# Volume per atom and formation energy of crystals that contain silicon

For 12 crystals that contain silicon, the volume per atom and formation energy were calculated with SevenNet-0. The calculations were run in SevenNet 0.13.0, and the results are collected in the table. The mean atomic mass is not a calculated result but follows from the formula.

<table>
<tr><th>crystal</th><th>structure</th><th>volume per atom (Å³)</th><th>formation energy (eV/atom)</th><th>mean atomic mass (u)</th></tr>
<tr><td>TiSi2GeN4O2</td><td>P1</td><td>13.6</td><td>-1.43</td><td>26.47</td></tr>
<tr><td>ZnSiO3</td><td>Imm2</td><td>9.0</td><td>-2.07</td><td>28.29</td></tr>
<tr><td>HfSi3O8</td><td>P3</td><td>19.0</td><td>-2.95</td><td>32.56</td></tr>
<tr><td>CrSi2</td><td>P6_422</td><td>11.9</td><td>-0.41</td><td>36.06</td></tr>
<tr><td>Si3Ge</td><td>P2_1/m</td><td>21.3</td><td>0.00</td><td>39.22</td></tr>
<tr><td>CoNi3Si4</td><td>Pm</td><td>12.1</td><td>-0.54</td><td>43.42</td></tr>
<tr><td>Zr2TiMoSi8</td><td>P2</td><td>15.2</td><td>-0.57</td><td>45.91</td></tr>
<tr><td>Co2NiRuSi4</td><td>R-3m</td><td>11.6</td><td>-0.47</td><td>48.75</td></tr>
<tr><td>Fe3Si</td><td>Cu3Au type</td><td>11.3</td><td>-0.34</td><td>48.91</td></tr>
<tr><td>SiGe</td><td>R3m</td><td>22.0</td><td>-0.01</td><td>50.36</td></tr>
<tr><td>MoSi2</td><td>I4/mmm</td><td>13.6</td><td>-0.57</td><td>50.71</td></tr>
<tr><td>NiPtIr2Si4</td><td>Pm</td><td>14.3</td><td>-0.68</td><td>93.82</td></tr>
</table>

Of all crystals in the table, ZnSiO3 has the smallest volume per atom (9.0 Å³) and SiGe the largest (22.0 Å³). No clear relation between volume per atom and mean atomic mass is seen in this table.